The entries in the table are the density and volume per atom of 17 crystals that contain carbon, computed with PET-OMat-S+D3(BJ) in UPET. No calculation enters the mean atomic mass. It follows from the formula of each crystal.

```
crystal,density (g/cm³),mean atomic mass (u),volume per atom (Å³)
SiH9C3Cl (P2_1/m),1.19,8,10.850
H3CF (P2_1/c),1.23,7,9.200
H4CN2O (Pnma),1.49,8,8.363
H10C15O2 (P-1),1.51,8,9.058
NiH12C12N2Cl4 (P-1),1.84,12,11.194
H4SeCN2 (Pmc2_1),2.22,15,11.508
CdH6C2 (P2_1/c),2.57,16,10.245
SnH9C3I (P2_1/m),2.57,21,13.397
Si3C3N8 (R3),3.10,17,8.890
SiC (R3m),3.24,20,10.264
GeC3 (P-6m2),3.54,27,12.739
Rb4PdPtC4 (C2/m),4.39,69,26.127
Si3SnC4 (P-43m),4.52,31,11.533
GeSiC2 (P3m1),4.67,31,11.078
Rb2PtC2 (P-3m1),4.98,78,26.004
SiGe7Sn2C10 (C2),5.93,45,12.518
SnC (zinc blende),6.77,65,16.033
```

On the whole, the volume per atom is larger where the mean atomic mass is higher. An exception is found in Si3C3N8 and SiH9C3Cl, where the crystal with the higher mean atomic mass, Si3C3N8 (17 u against 8 u), has the smaller volume per atom, 8.890 Å³ against 10.850 Å³. The largest volume per atom in the table belongs to Rb4PdPtC4 (26.127 Å³), the smallest to H4CN2O (8.363 Å³).